The table lists the ionisation energy, surface energy and electron affinity of 10 films that contain titanium, calculated with PBE in CP2K.

```
crystal          crystal structure    film  ionisation energy (eV)  surface energy (J/m²)  electron affinity (eV)
TiGeO4(010)                   Cmmm   6.5 Å                   7.932                    0.6                    6.23
LaTiTaO6(11-20)               P312  10.5 Å                   6.745                    0.9                    3.89
TiO2(100)                     C2/m  17.6 Å                   7.530                    0.7                    4.83
KTiS2(11-20)                  R-3m   3.7 Å                   3.437                    0.2                    3.02
LuTiClO3(100)                 C2/m  14.3 Å                   6.405                    1.0                    5.13
ZrTiO4(001)                   P2/c  10.2 Å                   6.182                    1.0                    3.86
SrTiO3(100)                 I4/mcm  11.0 Å                   6.270                    0.9                    3.80
HfTiO4(100)                   P2_1  14.8 Å                   7.278                    1.2                    4.90
Ti2N2O(010)                     Cc  10.3 Å                   6.354                    1.1                    4.73
Ti2O3(100)                    Pnma   3.9 Å                   4.682                    1.0                    4.18
```

The electron affinity does not follow the surface energy in any clear way here. The surface energy ranges from 0.2 J/m² for KTiS2(11-20) to 1.2 J/m² for HfTiO4(100).